Here are 10 crystals of space group C2/m, with their density and Young's modulus as calculated with GFN1-xTB using tblite 0.8.0.

| crystal | density (g/cm³) | Young's modulus (GPa) |
|---|---|---|
| TaW6 | 18.36 | 395 |
| CdPb5Se6 | 8.59 | 71 |
| HfV3C4 | 8.44 | 273 |
| HfTi3C4 | 7.41 | 328 |
| V3CN2 | 6.33 | 238 |
| NaAg4I5 | 6.19 | 42 |
| ZrTi7N8 | 6.07 | 289 |
| Ti5CN4 | 5.47 | 284 |
| Ge4C | 5.21 | 96 |
| ZrSi4GeN8 | 4.78 | 342 |

TaW6 tops the list for density with 18.36 g/cm³, while ZrSi4GeN8 comes last with 4.78 g/cm³. In this table, density and Young's modulus show no clear relation to each other. NaAg4I5 and ZrTi7N8 have nearly the same density, 6.19 g/cm³ and 6.07 g/cm³, but clearly different Young's moduli: 42 GPa and 289 GPa.